# Calculated surface energy and band gap of films that contain arsenic

This table holds calculated surface energy and band gap for 11 films that contain arsenic. The calculations used r2SCAN and were run in GPAW.

| crystal | crystal structure | film | surface energy (J/m²) | band gap (eV) |
|---|---|---|---|---|
| GaIn2Sb2As(010) | Imm2 | 5.7 Å | 0.3 | 0.00 |
| InAs(110) | zinc blende | 10.7 Å | 0.6 | 0.95 |
| BaPdAs(11-20) | P-6m2 | 6.5 Å | 0.9 | 0.00 |
| TaAs(110) | I4_1md | 4.9 Å | 1.6 | 0.00 |
| Al2AsN(010) | Cm | 5.4 Å | 0.7 | 1.47 |
| BeSiAs2(110) | I-42d | 11.3 Å | 1.0 | 0.70 |
| Al2CuAsSe2(100) | I-4m2 | 9.9 Å | 0.7 | 0.00 |
| Ga2In2SbAs3(010) | Cm | 10.6 Å | 0.5 | 0.90 |
| ScAsO4(110) | I4_1/amd | 9.5 Å | 1.0 | 4.12 |
| GaAlAs2(11-20) | R3m | 6.1 Å | 0.8 | 0.61 |
| GaAs(0001) | R-3m | 6.7 Å | 0.8 | 1.11 |

The surface energy does not follow the band gap in any clear way in these data.